For 10 crystals of space group Pmm2, the table shows the maximum zone-centre phonon frequency without LO shift and longitudinal speed of sound. These were obtained from PET-OMat-S calculations in UPET.

| crystal | max. phonon at Γ, no LO shift (cm⁻¹) | longitudinal speed of sound (km/s) |
|---|---|---|
| Al5InAs4P2 | 422.68 | 5.8 |
| TiAlRu6 | 320.55 | 5.4 |
| NiPdSi2 | 373.61 | 5.7 |
| Si5Ge3 | 478.62 | 6.5 |
| MgGaB2C2 | 1300.27 | 7.2 |
| ZrNb3N4 | 637.11 | 8.0 |
| Al4In4Sb5As3 | 319.34 | 4.1 |
| NbVN2 | 654.46 | 9.3 |
| FeCoNiPt | 233.66 | 4.7 |
| TiMoSi2 | 425.65 | 6.9 |

- The table shows a link between the two properties. A higher longitudinal speed of sound mostly comes with a higher maximum zone-centre phonon frequency without LO shift.
- The tendency fails for ZrNb3N4 and MgGaB2C2. Of the two, ZrNb3N4 has the higher longitudinal speed of sound, with 8.0 km/s against 7.2 km/s. But the maximum zone-centre phonon frequency without LO shift of ZrNb3N4 is lower: 637.11 cm⁻¹ against 1300.27 cm⁻¹.
- The maximum zone-centre phonon frequency without LO shift of MgGaB2C2 is 1300.27 cm⁻¹, the highest in the table. The maximum zone-centre phonon frequency without LO shift of FeCoNiPt is 233.66 cm⁻¹, the lowest.